## Computed minimum direct gap and effective hole mass of crystals that contain nitrogen

The table below lists the minimum direct gap and effective hole mass of 9 crystals that contain nitrogen, calculated with PBEsol in Quantum ESPRESSO. Structural relaxation was carried out separately, with PBE, prior to these calculations.

```
crystal    structure  minimum direct gap (eV)  hole mass (mₑ)
YGaN2          P-4m2                      1.6             1.5
Al2GaInN4       P3m1                      1.1             0.6
B2PN            P3m1                      0.9             0.3
YGaBN3          P3m1                      1.3             0.6
BN          wurtzite                      8.1             0.7
Ti2N2O            Cc                      1.4             1.2
Al5GaN6           R3                      3.5             0.7
Al2GaBN4        P3m1                      3.3             0.7
SrMgZnN2        P2/c                      1.0             0.4
```

Of the crystals listed, YGaN2 has the largest effective hole mass, at 1.5 mₑ, while B2PN has the smallest, at 0.3 mₑ. There is a general tendency for the minimum direct gap to be larger in crystals whose effective hole mass is larger, with some departures. This does not hold for YGaN2 and BN. Although the effective hole mass of YGaN2 is larger (1.5 mₑ compared with 0.7 mₑ), its minimum direct gap is smaller (1.6 eV compared with 8.1 eV). Ti2N2O and Al5GaN6 form a further exception: Ti2N2O has the larger effective hole mass (1.2 mₑ against 0.7 mₑ), yet its minimum direct gap of 1.4 eV is smaller than the 3.5 eV of Al5GaN6.